For 17 films with (110) faces, the mean nearest-neighbour distance and surface energy given below were calculated at the PET-OMat-S level using UPET 0.3.1.

```
crystal,crystal structure,film,mean nearest-neighbour distance (Å),surface energy (J/m²)
TiNb2Mo3(110),P4/mmm,4.5 Å,2.5789,2.28
TiZnNiCu(110),P4mm,4.3 Å,2.4420,1.35
Hf2NiRu(110),P4/mmm,4.5 Å,2.5676,1.62
Mo(110),bcc,13.2 Å,2.6798,2.78
YScN2(110),P4/mmm,11.7 Å,2.2776,0.94
In(110),bcc,8.1 Å,3.2639,0.25
Fe2CoPd(110),P4/mmm,3.8 Å,2.4364,1.97
TiRe2Mo(110),Heusler,11.0 Å,2.6450,2.92
TiVFe2(110),P4/mmm,6.1 Å,2.4273,2.37
CuSn4(110),Ccce,11.4 Å,2.7003,0.41
NaCr2S4(110),P2/m,11.9 Å,2.3810,0.36
Al2CoIr(110),Heusler,6.2 Å,2.5134,1.95
Ta2NbC3(110),I4/mmm,9.0 Å,2.1608,1.16
Pb3TeSe2(110),I4/mmm,12.5 Å,2.9508,0.10
FeRh(110),CsCl type,4.3 Å,2.5367,1.85
MnCo(110),CsCl type,4.0 Å,2.4154,2.50
Mn3Si(110),Fm-3m,7.9 Å,2.4274,2.29
```

For these crystals, surface energy and mean nearest-neighbour distance vary largely independently of one another. In terms of mean nearest-neighbour distance, In(110) (3.2639 Å) and Ta2NbC3(110) (2.1608 Å) mark the two ends of the range.